## A table of maximum gap near the Fermi level and change in volume per atom for point defects in crystals that contain cadmium

Below you will find 10 point defects in crystals that contain cadmium, together with their maximum gap near the Fermi level and change in volume per atom. These numbers were calculated using VASP and PBEsol.

```
crystal      crystal structure                      defect  max. gap near the Fermi level (eV)  change in volume (%)
ZrCdN2                    R-3m   O-doped, cell of 28 atoms                                 1.8                  0.51
ZnGa4CdO8                F-43m  Ge-doped, cell of 28 atoms                                 1.7                  1.40
Mg2CdO3                   C2/m                     5.56% P                                 0.9                  4.99
MgZn2Cd3Te6               P3m1  Cl-doped, cell of 36 atoms                                 0.7                  0.65
CaCd2P2                  P-3m1                     16.7% S                                 0.7                  1.04
CdTe               zinc blende  Se-doped, cell of 32 atoms                                 0.6                 −1.16
Cd3Te2Se                 I-4m2                      20% Cl                                 0.5                  1.05
CdCu2SnS4                I-42m                    12.5% Mg                                 0.4                  2.65
In2CdSe4                 P-42m  Au-doped, cell of 28 atoms                                 0.4                 −1.35
Mg2Zn3CdO6                P3m1  Ag-doped, cell of 36 atoms                                 0.4                  1.29
```

There is no clear link between the maximum gap near the Fermi level and the change in volume per atom among these crystals.